A comparison of Young's modulus, maximum zone-centre phonon frequency without LO shift and density for crystals that contain tungsten

For this report, the Young's modulus, maximum zone-centre phonon frequency without LO shift and density of 21 crystals that contain tungsten were calculated with MACE-MPA-0+D3(BJ) using MACE, and the results are collected in the following table.

```
crystal,Young's modulus (GPa),"max. phonon at Γ, no LO shift (cm⁻¹)",density (g/cm³)
KNbWO6 (Imma),180,938,4.8
WMo3S8 (Pmm2),107,484,5.6
WMo3TeS7 (P3m1),95,483,6.2
W2Mo2SeS7 (P3m1),103,483,6.6
W2Mo2SeS7 (Cm),113,462,6.6
W2Mo2SeS7 (Pm),104,461,6.6
W4MoS10 (Cm),97,458,7.2
W2MoSi6 (C222),501,453,8.9
W2MoSeS5 (Cm),116,453,7.2
W2MoSe2S4 (Cm),118,431,7.5
W2TeS3 (Imm2),82,424,8.4
NbReWS6 (Cm),78,409,6.7
WMoTe2S2 (P-6m2),75,404,8.0
Cu2WSe2S2 (Fmm2),53,403,5.7
W2TeSe2S (Cm),92,365,8.9
WMo2Se6 (Cm),89,329,7.7
WMoTeSe3 (P2/m),80,309,8.2
WMoTeSe3 (C2/m),89,303,8.3
W2TeSe3 (C2/m),85,278,9.3
W4Te3Se5 (Cm),91,277,9.4
WMoTe4 (P-6m2),71,261,8.9
```

In most cases, the crystals with a higher density are the ones whose maximum zone-centre phonon frequency without LO shift is lower, so the two properties tend to change in opposite directions. When W4MoS10 and Cu2WSe2S2 are compared, the tendency is reversed: W4MoS10 has the higher density, 7.2 g/cm³ against 5.7 g/cm³, yet its maximum zone-centre phonon frequency without LO shift is higher, 458 cm⁻¹ against 403 cm⁻¹.

A mean maximum zone-centre phonon frequency without LO shift of 345 cm⁻¹ is found for the 9 crystals that contain tellurium, against 480 cm⁻¹ for all the others. Of all the crystals in the table, KNbWO6 has the highest maximum zone-centre phonon frequency without LO shift at 938 cm⁻¹, while WMoTe4 has the lowest maximum zone-centre phonon frequency without LO shift at 261 cm⁻¹.